For 16 crystals that contain tungsten, the formation energies were calculated with LDA, using SIESTA. The results are given in the table below. No calculation was needed for the mean atomic mass, since it follows from the formula.

```
crystal           mean atomic mass (u)  formation energy (eV/atom)
NbW3 (R-3m)                        161                       -0.07
TaW2Mo2 (I4/mmm)                   148                       -0.08
ZrHfV2W2 (Pmma)                    123                       -0.10
TiW (Fd-3m)                        116                       -0.07
W2Se3S (P-6m2)                     106                       -0.66
NbWTeS3 (P3m1)                      83                       -0.90
TiNbW2Si4 (Pmm2)                    78                       -0.31
Ta2WMoS8 (Cm)                       75                       -1.31
TaNbW2S8 (Pmm2)                     75                       -1.21
WS3 (ReO3 type)                     70                       -0.20
WMoS4 (Pm)                          68                       -0.94
TaAl6W (C2/m)                       66                       -0.24
VW2MoS8 (Pmm2)                      64                       -1.15
ZrWO4 (P4/mmm)                      57                       -3.00
WGeO5 (I4mm)                        48                       -1.93
CrW2MoO12 (P4)                      44                       -2.26
```

The formation energy and the mean atomic mass mostly move in the same direction. A crystal with a higher formation energy usually also has a higher mean atomic mass. One exception: WS3 has a higher formation energy than NbWTeS3 (-0.20 eV/atom against -0.90 eV/atom), while the mean atomic mass of WS3 is lower (70 u against 83 u).